## Crystals that contain zirconium: volume per atom and density

The table below lists the volume per atom and density of 11 crystals that contain zirconium, all calculated with r2SCAN in VASP.

| crystal | structure | volume per atom (Å³) | density (g/cm³) |
|---|---|---|---|
| ZrF | P4_2/mmc | 16.219 | 5.64 |
| KLaZrSnO6 | P-42_1m | 13.589 | 5.91 |
| ZrTiSiGe | Pm | 16.806 | 5.92 |
| Zr3Ti3C2N4 | Pmm2 | 11.147 | 6.17 |
| Zr8TeSe3N8 | Imm2 | 15.700 | 6.38 |
| ZrNbC2 | Pmmn | 12.094 | 7.14 |
| ZrHfTi4N6 | C2/m | 10.373 | 7.27 |
| Zr9Pd11 | I4/m | 18.427 | 8.97 |
| ZrHf7Si8 | Pmmm | 17.610 | 9.23 |
| Zr2HfN3 | Immm | 11.876 | 9.39 |
| ZrTa3C2 | C2/m | 14.517 | 12.55 |

The volume per atom does not follow the density in any obvious way across this set of crystals. The density of a crystal is its mean atomic mass divided by its volume per atom. With the mass in u and the volume in Å³, multiplying by 1.6605 gives the density in g/cm³.

On average, the volume per atom is 12.274 Å³ for the 4 crystals that contain nitrogen and 15.609 Å³ for the rest. Of all the crystals in the table, Zr9Pd11 has the largest volume per atom at 18.427 Å³, while ZrHfTi4N6 has the smallest volume per atom at 10.373 Å³. Compare ZrHf7Si8 with Zr2HfN3: the density is almost equal, 9.23 g/cm³ against 9.39 g/cm³, while the volume per atom is 17.610 Å³ against 11.876 Å³.